## Nickel-doped crystals compared by maximum atomic spin moment, distance to the site's neighbours and substitution energy

For 6 nickel-doped crystals, the maximum atomic spin moment, distance to the site's neighbours and substitution energy given here were computed with PBEsol, using Quantum ESPRESSO 7.5.

\begin{tabular}{lrrrrr}
\hline
crystal & crystal structure & defect & max. spin moment of an atom (μB) & mean distance to neighbours (Å) & substitution energy (eV) \\
\hline
ZnO & zinc blende & Ni-doped, cell of 54 atoms & 1.496 & 1.940 & 2.5 \\
Co2Cu & P-3m1 & Ni-doped, cell of 27 atoms & 1.681 & 2.465 & 0.0 \\
Li3N & P6/mmm & Ni-doped, cell of 32 atoms & 0.735 & 2.106 & 1.6 \\
Fe5Co3 & Im-3m & Ni-doped, cell of 32 atoms & 2.698 & 2.441 & 0.3 \\
CuPd & CsCl type & Ni-doped, cell of 32 atoms & 0.909 & 2.549 & 0.5 \\
MnBe2Co & Heusler & Ni-doped, cell of 32 atoms & 2.465 & 2.275 & -0.3 \\
\hline
\end{tabular}

At 2.5 eV, the substitution energy of Ni-doped ZnO is the highest listed, whereas that of Ni-doped MnBe2Co, at -0.3 eV, is the lowest. Crystals with a larger maximum atomic spin moment tend to have a lower substitution energy, though the trend is not strict. Compare Ni-doped ZnO with Ni-doped Li3N. The former has the larger maximum atomic spin moment, 1.496 μB against 0.735 μB, but its substitution energy is higher, 2.5 eV against 1.6 eV. Separating out the 3 crystals that contain cobalt gives a mean substitution energy of 0.0 eV for that group and 1.5 eV for the remainder. These are neutral defects, and each energy refers to exchanging atoms with the pure elements.